## Bulk modulus and Young's modulus for a set of crystals of space group P1

The bulk modulus and Young's modulus of 9 crystals of space group P1 were calculated with MACE 0.3.16 at the MACE-MPA-0 level and are collected in the table.

```
crystal         bulk modulus (GPa)  Young's modulus (GPa)
ZnBe10CdO12                  172.1                 230.32
LuTaO4                       148.7                 169.44
AlGa3InBP6                    78.6                 101.93
SiCO4                         61.2                  90.87
AlGa2In3As6                   57.8                  65.64
Na2Li2B2O5                    55.9                  68.38
ZnAl6In3                      47.5                  24.75
Al3Ga2In6BSb12                45.7                  51.52
AlCd2AgTe4                    34.2                  29.79
```

Crystals with a higher bulk modulus tend to have a higher Young's modulus as well. One exception is AlGa2In3As6, whose bulk modulus of 57.8 GPa is higher than the 55.9 GPa of Na2Li2B2O5, whilst its Young's modulus, 65.64 GPa, is lower than 68.38 GPa. The Young's modulus ranges from 24.75 GPa for ZnAl6In3 to 230.32 GPa for ZnBe10CdO12. The 5 crystals that contain aluminium have a mean Young's modulus of 54.73 GPa, against 139.75 GPa for the rest.